Below are linear thermal expansion coefficient at 300 K, bulk modulus and Grüneisen parameter of 9 crystals of space group I4/mmm that contain germanium, all computed with PBEsol using VASP.

```
crystal	linear thermal expansion at 300 K (×10⁻⁶/K)	bulk modulus (GPa)	Grüneisen parameter at 300 K
SrCd2Ge2	18.0	54.91	1.694
SrAg2Ge2	17.5	72.87	1.956
SrCu2Ge2	16.0	82.00	1.769
CaNi2Ge2	14.7	98.81	1.772
CaCo2Ge2	11.1	108.69	1.463
CaRh2Ge2	9.9	116.92	1.557
MoGe2	9.0	180.04	1.865
CaRu2Ge2	8.6	116.75	1.372
YRu2Ge2	7.8	148.74	1.543
```

Values of bulk modulus run from 54.91 GPa (SrCd2Ge2) up to 180.04 GPa (MoGe2). Broadly, a crystal with a larger linear thermal expansion coefficient at 300 K has a lower bulk modulus. This does not hold for CaRh2Ge2 and CaRu2Ge2. Although CaRh2Ge2 has the larger linear thermal expansion coefficient at 300 K (9.9 ×10⁻⁶/K against 8.6 ×10⁻⁶/K), its bulk modulus of 116.92 GPa is higher than the 116.75 GPa of CaRu2Ge2. Mean bulk modulus: 69.93 GPa for the 3 crystals that contain strontium, 128.32 GPa for the others.